Poisson's ratio and longitudinal speed of sound for a set of crystals that contain tellurium: calculated values

For 10 crystals that contain tellurium, the Poisson's ratio and longitudinal speed of sound were calculated with MACE-MPA-0 using MACE. The results are collected in the following table. Unlike the other columns, the mean atomic mass is derived from the formula alone and was not calculated.

```
crystal               Poisson's ratio  longitudinal speed of sound (km/s)  mean atomic mass (u)
Zn2TeSe (R-3m)                  0.294                               3.833                    84
LaYCu2Te2O2 (P4mm)              0.338                               4.016                    80
K3NaTe2O6 (P-3)                 0.274                               3.581                    41
MgSnTe2 (P4/mmm)                0.267                               3.429                   100
Cu4Hg2GeSnTe8 (Amm2)            0.331                               3.146                   117
Ni2PtTeO6 (R3)                  0.352                               5.410                    54
MnZnTe2 (C2/m)                  0.293                               3.554                    94
RbGaTe2 (P6_3/mmc)              0.285                               2.965                   103
CoNi2TeO6 (R3)                  0.323                               6.558                    40
Ti3Ag2P6TeO24 (R3)              0.288                               6.156                    29
```

Crystals with a higher longitudinal speed of sound tend to have a lower mean atomic mass, although the relation is not strict. The tendency does not hold for LaYCu2Te2O2 and K3NaTe2O6: with 4.016 km/s the longitudinal speed of sound of LaYCu2Te2O2 is higher than the 3.581 km/s of K3NaTe2O6, while the mean atomic mass of LaYCu2Te2O2, 80 u, is higher than that of K3NaTe2O6, 41 u.

K3NaTe2O6 and MnZnTe2 have nearly the same longitudinal speed of sound (3.581 km/s and 3.554 km/s), yet their mean atomic masses differ clearly, at 41 u and 94 u. For the 5 crystals that contain oxygen, the longitudinal speed of sound averages 5.144 km/s. The corresponding figure for the other crystals is 3.385 km/s. Whether all of these crystals can actually be prepared is not determined by the calculations, and several of them exist only on paper.